I calculated the density of states near the Fermi level and Fermi velocity for 9 crystals of the Cu3Au type with r2SCAN+rVV10, using VASP, and list the results below. The crystal structures were relaxed beforehand with r2SCAN. The mean atomic mass is not a calculated result but follows directly from the formula.

<table>
<tr><th>crystal</th><th>mean atomic mass (u)</th><th>DOS within 0.2 eV of the Fermi level (states/eV per atom)</th><th>mean Fermi velocity (×10⁵ m/s)</th></tr>
<tr><td>Ag3W</td><td>126.86</td><td>2.08</td><td>1.826</td></tr>
<tr><td>ZrHg3</td><td>173.25</td><td>0.83</td><td>3.986</td></tr>
<tr><td>AlPt3</td><td>153.06</td><td>0.65</td><td>3.970</td></tr>
<tr><td>TiAl3</td><td>32.20</td><td>0.55</td><td>5.436</td></tr>
<tr><td>NbRh3</td><td>100.41</td><td>0.52</td><td>5.510</td></tr>
<tr><td>CaHg3</td><td>160.46</td><td>0.46</td><td>8.824</td></tr>
<tr><td>TiNi3</td><td>55.99</td><td>0.39</td><td>2.160</td></tr>
<tr><td>YGa3</td><td>74.52</td><td>0.38</td><td>8.059</td></tr>
<tr><td>MgHg3</td><td>156.52</td><td>0.34</td><td>11.680</td></tr>
</table>

I see a general tendency for the Fermi velocity to decrease as the density of states near the Fermi level increases. TiAl3 goes against this. Its density of states near the Fermi level is higher than that of TiNi3 (0.55 states/eV per atom against 0.39 states/eV per atom), yet its Fermi velocity is higher (5.436 ×10⁵ m/s against 2.160 ×10⁵ m/s). At the top end of density of states near the Fermi level is Ag3W with 2.08 states/eV per atom. At the bottom end is MgHg3 with 0.34 states/eV per atom.